## Ionisation energy, minimum direct gap and electron affinity of films with (11-20) faces

For 9 films with (11-20) faces, the ionisation energy, minimum direct gap and electron affinity shown below come from calculations with HSE03, run in VASP. The atoms sit where a prior relaxation with PBEsol placed them.

\begin{tabular}{lrrrrr}
\hline
crystal & crystal structure & film & ionisation energy (eV) & minimum direct gap (eV) & electron affinity (eV) \\
\hline
SrCaAl4Si4(11-20) & – & 8 Å, Ca at the surface & 4.16 & 1.243 & 3.3 \\
Si2Ge(11-20) & P3m1 & 7.8 Å, H-capped & 4.98 & 1.692 & 3.3 \\
Pb5TeSe2S2(11-20) & R-3m & 4.3 Å & 5.00 & 1.909 & 3.1 \\
Si3Ge2Sn(11-20) & P3m1 & 6.0 Å, H-capped & 5.03 & 1.929 & 3.1 \\
AlInP2(11-20) & R3m & 6.0 Å & 5.79 & 1.051 & 4.8 \\
Cd2SeS(11-20) & – & 8 Å, Se at the surface & 6.45 & 2.603 & 3.8 \\
CdZnS2(11-20) & P3m1 & 3.9 Å & 6.78 & 3.551 & 3.2 \\
BN(11-20) & wurtzite & 6.4 Å & 7.19 & 5.193 & 2.4 \\
Mg2BrCl3(11-20) & P-6m2 & 10.8 Å & 7.33 & 4.024 & 3.3 \\
\hline
\end{tabular}

Looking at ionisation energy alone, Mg2BrCl3(11-20) leads with 7.33 eV, and SrCaAl4Si4(11-20) trails with 4.16 eV. Where the minimum direct gap is larger, the ionisation energy is mostly higher too. The tendency has exceptions, among them Si2Ge(11-20) and AlInP2(11-20). Although the minimum direct gap of Si2Ge(11-20) is larger, at 1.692 eV against 1.051 eV, its ionisation energy is lower: 4.98 eV against 5.79 eV. The 3 crystals that contain silicon have a mean ionisation energy of 4.72 eV, the others one of 6.42 eV.